## Crystals of the CsCl type: lattice parameter a, minimum direct gap and density

For 10 crystals of the CsCl type, the lattice parameter a, minimum direct gap and density were calculated with r2SCAN in VASP and collected in the table below.

```
crystal  a (Å)  minimum direct gap (eV)  density (g/cm³)
InBr      3.97                      1.3              5.2
InCl      3.81                      1.5              4.5
BaSe      3.98                      1.8              5.7
TlI       4.24                      2.5              7.2
CsH       3.82                      3.2              4.0
SrO       3.11                      3.3              5.7
RbBr      4.13                      5.0              3.9
LiCl      3.25                      5.8              2.0
KCl       3.77                      6.0              2.3
LiF       2.50                     10.0              2.7
```

In most pairs of crystals, the one with the higher density had the smaller minimum direct gap. TlI and InBr did not fit this. The density of TlI was higher (7.2 g/cm³ against 5.2 g/cm³), but its minimum direct gap, 2.5 eV, was larger than the 1.3 eV of InBr. Likewise, SrO had a higher density than InCl, 5.7 g/cm³ compared with 4.5 g/cm³. Its minimum direct gap, at 3.3 eV, was nevertheless larger than the 1.5 eV recorded for InCl. The density was highest for TlI and lowest for LiCl, with values of 7.2 g/cm³ and 2.0 g/cm³. Averaged over the 3 crystals that contain chlorine, the density was 2.9 g/cm³. For the remaining crystals the mean was 4.9 g/cm³.